Computed density, formation energy and lattice parameter c, crystals of space group P6/mmm that contain germanium

For 6 crystals of space group P6/mmm that contain germanium, the density, formation energy and lattice parameter c below were calculated with PET-MAD-S 1.6 in UPET.

```
crystal   density (g/cm³)  formation energy (eV/atom)  c (Å)
Sr2PtGe3             4.77                       0.022  4.857
Ca2PtGe3             4.74                      -0.026  4.485
Ba2PtGe3             4.40                      -0.038  5.599
MoGe                 7.85                      -0.057  4.370
YGe2                 6.06                      -0.552  3.985
LaIr3Ge2            13.38                      -0.724  3.807
```

Sr2PtGe3 has the highest formation energy in the table, 0.022 eV/atom. LaIr3Ge2 has the lowest formation energy, -0.724 eV/atom. Crystals with a higher formation energy mostly have a larger lattice parameter c. Sr2PtGe3 and Ba2PtGe3 go against it. Although the formation energy of Sr2PtGe3 (0.022 eV/atom) is higher than that of Ba2PtGe3 (-0.038 eV/atom), its lattice parameter c (4.857 Å) is smaller than the 5.599 Å of Ba2PtGe3. For the 3 crystals that contain platinum, the mean formation energy is -0.014 eV/atom. For the rest it is -0.444 eV/atom.